For 19 crystals that contain arsenic, the band gaps were calculated with PBE in Elk and collected in the table below. The structures used here had first been relaxed with LDA. The mean atomic mass in the table was not a result of the calculations but followed from the formula.

| crystal | band gap (eV) | mean atomic mass (u) |
|---|---|---|
| Sn2AsI (R-3m) | 0.00 | 109.8 |
| InAs (wurtzite) | 0.00 | 94.9 |
| AlBAs2 (R3m) | 0.42 | 46.9 |
| In3AsP2 (Imm2) | 0.43 | 80.2 |
| ZrAs (rock salt) | 0.00 | 83.1 |
| NbAs (rock salt) | 0.00 | 83.9 |
| Al2AsP (P-4m2) | 1.20 | 40.0 |
| GaBSbAs (P3m1) | 0.00 | 69.3 |
| AlGaSbAs (P3m1) | 0.38 | 73.3 |
| Al2SbAs (R3m) | 0.55 | 62.7 |
| In3AsP2 (P3m1) | 0.38 | 80.2 |
| Al6SbAs5 (P3m1) | 0.53 | 54.9 |
| Ga3As2P (I-4m2) | 1.10 | 65.0 |
| GaInSbAs (P3m1) | 0.00 | 95.3 |
| Al4AsP3 (Amm2) | 1.30 | 34.5 |
| Al3As2P (I-4m2) | 1.43 | 43.6 |
| Al3As2P (P3m1) | 1.30 | 43.6 |
| Al3AsP2 (Imm2) | 1.44 | 36.3 |
| Al6As5P (P3m1) | 1.37 | 47.3 |

Of the crystals in the table, 9 contain phosphorus. Their mean band gap was 1.11 eV, against 0.19 eV for the others. A larger band gap tended to go with a lower mean atomic mass in this table. Not every pair followed it. Ga3As2P had a larger band gap than AlBAs2 (1.10 eV against 0.42 eV), but a mean atomic mass of 65.0 u, which was higher than the 46.9 u of AlBAs2. Another exception was found for Al6As5P, which had a larger band gap than Al2AsP (1.37 eV and 1.20 eV) but a mean atomic mass that was higher (47.3 u and 40.0 u).